**Crystals that contain sodium: densities of states near the Fermi level**

Using PBE in Quantum ESPRESSO 7.5, densities of states near the Fermi level were calculated for 8 crystals that contain sodium, and the table gives the results. All structures come from an earlier relaxation with PBEsol, a different method. The column of mean atomic mass follows from the formula alone.

| crystal | structure | DOS within 0.2 eV of the Fermi level (states/eV per atom) | mean atomic mass (u) |
|---|---|---|---|
| Na2GaBC2 | P-6m2 | 0.14 | 25.09 |
| NaAlSi | P4/nmm | 0.13 | 26.02 |
| Na2InBC2 | P-6m2 | 0.23 | 32.61 |
| NaMnP | P4/nmm | 0.52 | 36.30 |
| NaAlGe | P4/nmm | 0.14 | 40.87 |
| Cs2NaCoF6 | Fm-3m | 0.76 | 46.17 |
| NaSe3N | R-3c | 0.73 | 54.78 |
| NaNiSe2 | C2/c | 0.66 | 59.91 |

Crystals with a higher density of states near the Fermi level mostly have a higher mean atomic mass as well, though not without exceptions. Compare Cs2NaCoF6 with NaNiSe2: Cs2NaCoF6 has the higher density of states near the Fermi level, 0.76 states/eV per atom against 0.66 states/eV per atom, and still its mean atomic mass (46.17 u) is lower than that of NaNiSe2 (59.91 u). At the top of the range, Cs2NaCoF6 reaches a density of states near the Fermi level of 0.76 states/eV per atom. At the bottom stands NaAlSi with 0.13 states/eV per atom.